# Density of states near the Fermi level and work function of films that contain gold from calculation

Using VASP 6.6.1 with r2SCAN, we calculated the density of states near the Fermi level and work function of 12 films that contain gold, and the results are collected in the table.

```
crystal           crystal structure                     film  DOS within 0.2 eV of the Fermi level (states/eV per atom)  work function (eV)
V8Au(101)                    I4/mmm                    8.7 Å                                                      1.323                3.73
Nb8Au(101)                   I4/mmm                    6.4 Å                                                      1.031                3.69
Ta8Au(110)                   I4/mmm                   20.4 Å                                                      0.888                4.82
AuO(001)                       C2/c                    7.7 Å                                                      0.738                5.93
TiAu4(101)                     I4/m                   16.9 Å                                                      0.462                5.07
CuAuPdSn2(11-20)               P3m1                    8.9 Å                                                      0.444                4.56
CuAuSn2(11-20)                 P312                   11.0 Å                                                      0.396                4.44
Ga2Au(111)             antifluorite                    7.0 Å                                                      0.388                4.25
BaAu5(10-10)                 P6/mmm                   16.0 Å                                                      0.339                4.47
LiAu(0001)                        –  10 Å, Au at the surface                                                      0.310                4.41
Zn5Au(10-10)                  P-62m                   12.4 Å                                                      0.220                3.89
BeAu(001)                     P2_13                   11.6 Å                                                      0.201                4.75
```

Sorted by work function, the crystals fall in no recognizable order of density of states near the Fermi level. For Ta8Au(110) and BeAu(001), the work function hardly differs (4.82 eV against 4.75 eV), while the density of states near the Fermi level does (0.888 states/eV per atom against 0.201 states/eV per atom).